The table below lists 15 crystals of space group P-1 with their band gap, formation energy and effective electron mass, all of them calculated with PBEsol in VASP 6.6.1.

| crystal | band gap (eV) | formation energy (eV/atom) | electron mass (mₑ) |
|---|---|---|---|
| La4Sc3InO12 | 4.0 | -3.387 | 1.880 |
| ZrHf3O8 | 3.8 | -3.658 | 1.362 |
| Zr7P4O8 | 0.5 | -2.403 | 1.094 |
| Na2ZrSe3 | 1.2 | -1.237 | 0.861 |
| Cs2SiTe4 | 1.2 | -0.593 | 0.680 |
| NaP3H2O9 | 5.5 | -1.999 | 0.580 |
| KMoS2 | 0.9 | -0.946 | 0.546 |
| NaAs3H2O9 | 2.8 | -1.324 | 0.505 |
| K4TeO5 | 1.9 | -1.533 | 0.480 |
| Ca2MgSb2H4O10 | 2.7 | -1.868 | 0.458 |
| MgSn3O4 | 1.0 | -1.606 | 0.456 |
| NaSb3H2O9 | 1.7 | -1.323 | 0.400 |
| ZrSiGeSnO8 | 2.4 | -2.386 | 0.339 |
| Na2ZnSnO4 | 1.9 | -1.709 | 0.294 |
| Ga8GeSnO16 | 2.2 | -1.920 | 0.255 |

Knowing the effective electron mass of a crystal here doesn't tell you much about its formation energy, since the two aren't related in any obvious way. Averaged over the 4 crystals that contain tin, the effective electron mass is 0.336 mₑ. For the remaining ones it is 0.804 mₑ.